Below you will find 12 point defects in crystals that contain molybdenum. Their density of states near the Fermi level, change in volume per atom and distance to the site's neighbours were calculated with PBEsol, and the unnamed code was the program used.

| crystal | crystal structure | defect | DOS within 0.4 eV of the Fermi level (states/eV per atom) | change in volume (%) | mean distance to neighbours (Å) |
|---|---|---|---|---|---|
| IrMo3 | P4_2/mmc | W-doped, −1.2% biaxial strain in the (001) plane, cell of 32 atoms | 1.041 | 0.137 | 2.86 |
| Ru7Mo | Cmm2 | Pb-doped, cell of 32 atoms | 0.814 | 1.456 | 2.77 |
| TaMoCN | P-6m2 | O-doped, cell of 32 atoms | 0.486 | 0.946 | 2.29 |
| Mo | bcc | 12.5% W | 0.591 | 0.160 | 2.71 |
| AgMo | P2_1/m | W-doped, cell of 32 atoms | 0.556 | 0.038 | 2.84 |
| TaW5Mo2 | Pm | Fe-doped, cell of 32 atoms | 0.508 | -0.737 | 2.71 |
| MoN | P6_3/mmc | 2.78% Na | 0.407 | 0.180 | 2.24 |
| WMo2 | C2/m | Mn-doped, cell of 36 atoms | 0.622 | -0.603 | 2.70 |
| VMo4Si2Ge | I4/mcm | Al-doped, cell of 32 atoms | 0.609 | 0.017 | 2.60 |
| Ti3MoCN3 | Amm2 | W-doped, cell of 32 atoms | 0.358 | 0.088 | 2.13 |
| TiNb2Mo4 | Fmm2 | Sn-doped, cell of 28 atoms | 0.784 | 0.707 | 2.99 |
| W3Mo2N5 | Cm | 11.1% Ta | 0.499 | 0.389 | 2.17 |

Among these crystals, W-doped IrMo3 has the highest density of states near the Fermi level (1.041 states/eV per atom). The lowest value, 0.358 states/eV per atom, is found for W-doped Ti3MoCN3. Next, compare density of states near the Fermi level and distance to the site's neighbours. In this table, a higher density of states near the Fermi level usually goes along with a larger distance to the site's neighbours.

Looking closely, Mn-doped WMo2 and W-doped AgMo do not fit the pattern. The density of states near the Fermi level is 0.622 states/eV per atom for Mn-doped WMo2 and 0.556 states/eV per atom for W-doped AgMo, while the distance to the site's neighbours is 2.70 Å for Mn-doped WMo2 and 2.84 Å for W-doped AgMo, so the distance to the site's neighbours of Mn-doped WMo2 is smaller. If we average separately, the 4 crystals that contain nitrogen reach a mean density of states near the Fermi level of 0.438 states/eV per atom, and the rest reach 0.691 states/eV per atom.